**Crystals that contain potassium: effective electron mass, formation energy and effective hole mass**

6 crystals that contain potassium, each with its effective electron mass, formation energy and effective hole mass. The numbers come from my TPSS calculations in VASP.

```
crystal	structure	electron mass (mₑ)	formation energy (eV/atom)	hole mass (mₑ)
KGeSb	P6_3mc	0.1	-0.2755	0.3
KYMgN2	P-4m2	0.3	-0.6864	2.4
KGeI3	cubic perovskite	0.1	-0.8675	0.1
KLiTe	P4/nmm	0.3	-1.1421	0.7
K2PtCl6	Fm-3m	0.8	-1.2257	2.8
KPbF3	cubic perovskite	0.8	-2.4250	0.4
```

The effective electron mass and the effective hole mass tend to rise together in this table. KPbF3 and KYMgN2 go against this. KPbF3 has the larger effective electron mass (0.8 mₑ against 0.3 mₑ), yet its effective hole mass is smaller: 0.4 mₑ against 2.4 mₑ.